The following table holds the elastic constant C11, shear modulus and elastic constant C44 of 8 crystals that contain oxygen. All values come from calculations with PBE+U in VASP.

```
crystal          structure  C11 (GPa)  shear modulus (GPa)  C44 (GPa)
HfSnO3    cubic perovskite     324.87                 82.7         65
ZrSnO3    cubic perovskite     297.18                 73.4         58
Ce3ZrO8             P4/mmm     295.02                 73.7         43
TiSnO3    cubic perovskite     287.59                 86.9         87
BaTiSO2             P4/mmm     212.03                 67.8         52
GeCO4                F-43m     168.59                 15.8         17
Cu2O                 Pn-3m     104.92                  7.8          9
CsLiCrO4             F-43m      44.02                 12.4         18
```

HfSnO3 gives the highest elastic constant C11, 324.87 GPa. At the other end, CsLiCrO4 gives 44.02 GPa. Crystals with a higher elastic constant C11 mostly have a higher shear modulus as well. ZrSnO3 departs from this tendency. Its elastic constant C11 is higher than that of TiSnO3 (297.18 GPa against 287.59 GPa), but its shear modulus is lower (73.4 GPa against 86.9 GPa). Going down the group in the series TiSnO3 287.59 GPa, ZrSnO3 297.18 GPa, HfSnO3 324.87 GPa, we see the elastic constant C11 increase step by step. The mean elastic constant C11 is 303.21 GPa among the 3 crystals that contain tin and 164.92 GPa among the others.